This table holds the calculated formation energy and mean nearest-neighbour distance of 13 crystals of space group Pnnm. The calculations were done in MACE 0.3.16 at the MACE-MPA-0 level. The mean atomic mass in the table is not a calculated result. It follows directly from the formula.

| crystal | formation energy (eV/atom) | mean nearest-neighbour distance (Å) | mean atomic mass (u) |
|---|---|---|---|
| CoSb2 | −0.17 | 2.5421 | 101 |
| CoPdSn2 | −0.22 | 2.6442 | 101 |
| FeSb2 | −0.04 | 2.5529 | 100 |
| IrS2 | −0.32 | 2.3592 | 85 |
| NiAs2 | −0.26 | 2.3798 | 70 |
| RuS2 | −0.51 | 2.3007 | 55 |
| LiAgS2 | −0.34 | 2.4573 | 45 |
| VS2 | −0.75 | 2.3335 | 38 |
| MgGe2B2 | 0.27 | 2.1550 | 38 |
| FeB4 | −0.20 | 1.7546 | 20 |
| CrB4 | −0.32 | 1.7992 | 19 |
| Mg3B2O6 | −2.80 | 1.5796 | 17 |
| MgBe2B2O6 | −2.50 | 1.5176 | 15 |

Crystals with a larger mean nearest-neighbour distance mostly have a higher mean atomic mass as well. This does not hold for LiAgS2 and IrS2. The mean nearest-neighbour distance of LiAgS2 is larger (2.4573 Å against 2.3592 Å), but its mean atomic mass of 45 u is lower than the 85 u of IrS2. The mean nearest-neighbour distance is almost equal for IrS2 (2.3592 Å) and VS2 (2.3335 Å). Their mean atomic mass differs clearly, with 85 u against 38 u.